Calculated substitution energy, distance to the site's neighbours and change in volume per atom of gallium-doped crystals

For 14 gallium-doped crystals, the substitution energy, distance to the site's neighbours and change in volume per atom given here were calculated with PET-OMat-S, using UPET 0.3.1.

| crystal | crystal structure | defect | substitution energy (eV) | mean distance to neighbours (Å) | change in volume (%) |
|---|---|---|---|---|---|
| IrO2 | rutile | Ga-doped, cell of 24 atoms | −2.5 | 1.997 | −0.64 |
| HgS | wurtzite | Ga-doped, cell of 36 atoms | −1.3 | 2.350 | −1.14 |
| RbCdF3 | cubic perovskite | Ga-doped, cell of 35 atoms | −0.6 | 1.961 | −2.39 |
| Si3SnC4 | P-43m | Ga-doped, cell of 32 atoms | −0.6 | 2.024 | −1.56 |
| Si4GeC3 | Pm | Ga-doped, cell of 32 atoms | −0.2 | 2.138 | 0.98 |
| TiV3Al2C2 | P3m1 | Ga-doped, cell of 32 atoms | 0.0 | 2.845 | −0.04 |
| Nb3Sn | Pm-3n | Ga-doped, cell of 32 atoms | 0.1 | 2.913 | −0.89 |
| WMoSi4 | P2 | Ga-doped, cell of 36 atoms | 0.3 | 2.658 | 0.49 |
| Si3Ge2 | Imm2 | Ga-doped, cell of 30 atoms | 0.3 | 2.429 | 0.19 |
| CaNiGe | P4/nmm | Ga-doped, cell of 24 atoms | 0.3 | 2.468 | 0.52 |
| Si3Ge | Pmc2_1 | Ga-doped, cell of 32 atoms | 0.3 | 2.412 | 0.26 |
| Li2CdPd | Heusler | Ga-doped, cell of 32 atoms | 0.5 | 2.743 | 1.03 |
| Si3Ge3N8 | R3 | Ga-doped, cell of 28 atoms | 2.4 | 1.945 | 2.29 |
| AlInO3 | R3c | Ga-doped, cell of 40 atoms | 3.0 | 2.028 | 1.20 |

A tendency can be seen for the change in volume per atom to be larger in those crystals whose substitution energy is higher. An exception is Ga-doped Si3Ge2 compared with Ga-doped Si4GeC3: its substitution energy is higher, 0.3 eV against −0.2 eV, yet its change in volume per atom, 0.19 %, is smaller than the 0.98 % of Ga-doped Si4GeC3. A further exception is Ga-doped RbCdF3, whose substitution energy is higher than that of Ga-doped IrO2 (−0.6 eV against −2.5 eV), yet whose change in volume per atom, at −2.39 %, is smaller than the −0.64 % found for Ga-doped IrO2. The defect energies are for neutral defects, with atoms exchanged with the pure elements.